Calculated change in volume per atom, distance to the site's neighbours and maximum gap near the Fermi level of point defects in crystals that contain nitrogen

The table lists the change in volume per atom, distance to the site's neighbours and maximum gap near the Fermi level of 7 point defects in crystals that contain nitrogen. All values were calculated with PBEsol in VASP.

```json
[
  {"crystal": "GaN", "crystal structure": "zinc blende", "defect": "Fe-doped, cell of 32 atoms", "change in volume (%)": 0.091, "mean distance to neighbours (Å)": 1.9554, "max. gap near the Fermi level (eV)": 0.87},
  {"crystal": "Si3Ge3N8", "crystal structure": "R3", "defect": "6.25% C", "change in volume (%)": 1.105, "mean distance to neighbours (Å)": 1.8618, "max. gap near the Fermi level (eV)": 1.58},
  {"crystal": "AlGa2N3", "crystal structure": "P3m1", "defect": "16.7% O", "change in volume (%)": 2.312, "mean distance to neighbours (Å)": 2.0186, "max. gap near the Fermi level (eV)": 0.73},
  {"crystal": "InAlN2", "crystal structure": "P3m1", "defect": "5.56% O, +1% biaxial strain in the (0001) plane", "change in volume (%)": 0.551, "mean distance to neighbours (Å)": 2.0974, "max. gap near the Fermi level (eV)": 0.80},
  {"crystal": "YSc2In2N5", "crystal structure": "R-3m", "defect": "6.67% C", "change in volume (%)": 0.729, "mean distance to neighbours (Å)": 2.3563, "max. gap near the Fermi level (eV)": 0.41},
  {"crystal": "YSc2InN4", "crystal structure": "Pmm2", "defect": "6.25% C, +2% biaxial strain in the (001) plane", "change in volume (%)": 0.244, "mean distance to neighbours (Å)": 2.3484, "max. gap near the Fermi level (eV)": 0.36},
  {"crystal": "NaSnN", "crystal structure": "P6_3mc", "defect": "12.5% Sb", "change in volume (%)": 0.985, "mean distance to neighbours (Å)": 2.1465, "max. gap near the Fermi level (eV)": 0.85}
]
```

- Of all entries, Si3Ge3N8 with 6.25% C has the largest maximum gap near the Fermi level (1.58 eV). YSc2InN4 with 6.25% C has the smallest (0.36 eV).
- The maximum gap near the Fermi level tends to fall as the distance to the site's neighbours rises.
- Compare NaSnN with 12.5% Sb and AlGa2N3 with 16.7% O. The distance to the site's neighbours is 2.1465 Å for NaSnN with 12.5% Sb and 2.0186 Å for AlGa2N3 with 16.7% O. The maximum gap near the Fermi level of NaSnN with 12.5% Sb, 0.85 eV, is nevertheless larger than that of AlGa2N3 with 16.7% O, 0.73 eV.
- The mean maximum gap near the Fermi level is 0.52 eV over the 3 crystals that contain indium and 1.01 eV over the remaining ones.